## Crystals that contain copper: effective electron mass and minimum direct gap

The calculations used PBEsol as implemented in Quantum ESPRESSO 7.5. They were carried out for 8 crystals that contain copper. The table gives the resulting effective electron mass and minimum direct gap. Unlike the other columns, the mean atomic mass is fixed by the formula.

```
crystal,structure,mean atomic mass (u),electron mass (mₑ),minimum direct gap (eV)
Al4Cu2AsPSe4,C222,55,0.177,0.8
RbCuO,I4/mmm,55,0.458,1.2
GaIn2Cu3O6,P-3m1,49,0.489,0.9
YAl2Cu3O6,C2/m,36,0.662,2.0
V2CuHO6,R3,26,1.171,0.5
GaCuW2O8,C2/c,52,1.849,0.9
NaCu7O4,C2/m,44,1.853,0.9
Ti2GaCuO6,R3,32,2.712,1.0
```

The effective electron masses and the minimum direct gaps of these crystals appear unrelated. YAl2Cu3O6 has the largest minimum direct gap of the table, 2.0 eV. V2CuHO6 has the smallest, 0.5 eV.